### Results for crystals that contain strontium: quasiparticle mass enhancement, Sommerfeld coefficient and maximum lasting d-shell moment

The table below lists the quasiparticle mass enhancement, Sommerfeld coefficient and maximum lasting d-shell moment of 7 crystals that contain strontium, calculated with PBEsol+DMFT in w2dynamics 1.1.5 on the bands of Quantum ESPRESSO 7.5. The crystal structures used in these calculations had previously been relaxed with PBEsol. The calculations assume a paramagnet at 600 K. Mean atomic masses are included for reference. They follow from the formula and are not outputs of the calculations.

\begin{tabular}{lrrrrr}
\hline
crystal & structure & mass enhancement & mean atomic mass (u) & Sommerfeld coefficient γ (mJ/(K²·mol of atoms)) & max. lasting moment of a d shell (μB) \\
\hline
SrVNiAs2 & I-4m2 & 1.9 & 69.42 & 7.00 & 0.951 \\
Sr3MnN3 & P6\_3/m & 2.8 & 51.40 & 6.12 & 1.569 \\
SrTaNiAs2 & I-4m2 & 1.1 & 95.42 & 2.17 & 0.081 \\
SrNiWAs2 & I-4m2 & 1.1 & 96.00 & 1.82 & 0.053 \\
SrMoO3 & I4/mcm & 1.5 & 46.31 & 1.23 & 0.452 \\
SrCuO2 & P4/mmm & 1.6 & 45.79 & 0.71 & 0.167 \\
SrTiNiAs2 & I-4m2 & 1.3 & 68.80 & 0.31 & 0.071 \\
\hline
\end{tabular}

Dividing the table into the 4 crystals that contain nickel and the remainder gives mean quasiparticle mass enhancements of 1.4 and 2.0, respectively. As a rule, the crystals whose maximum lasting d-shell moment is larger are also those whose quasiparticle mass enhancement is larger. The tendency is not without exceptions. One departure from the trend concerns SrTaNiAs2 and SrTiNiAs2. With a maximum lasting d-shell moment of 0.081 μB, SrTaNiAs2 lies above SrTiNiAs2 at 0.071 μB, but its quasiparticle mass enhancement, 1.1, is smaller than that of SrTiNiAs2, 1.3.